Overview of lattice parameter a and minimum direct gap in crystals of space group R-3m that contain sulfur

This page collects the lattice parameter a and minimum direct gap of 6 crystals of space group R-3m that contain sulfur, as calculated with optB88-vdW in CP2K. Unlike the other columns, the mean atomic mass comes straight from the formula rather than from the calculations.

```
crystal  a (Å)  minimum direct gap (eV)  mean atomic mass (u)
Sb2S3     3.99                     0.23                    68
NaInS2    3.86                     1.87                    50
KBiS2     4.18                     1.72                    78
SnS2      3.75                     1.09                    61
CsLuS2    4.00                     2.79                    93
LaTlS2    4.28                     2.45                   102
```

On the whole, crystals with a larger lattice parameter a also have a higher mean atomic mass, though the trend is not strict. This does not hold for NaInS2 and SnS2. The lattice parameter a of NaInS2 is larger (3.86 Å against 3.75 Å), but its mean atomic mass of 50 u is lower than the 61 u of SnS2. The lattice parameter a ranges from 3.75 Å for SnS2 up to 4.28 Å for LaTlS2.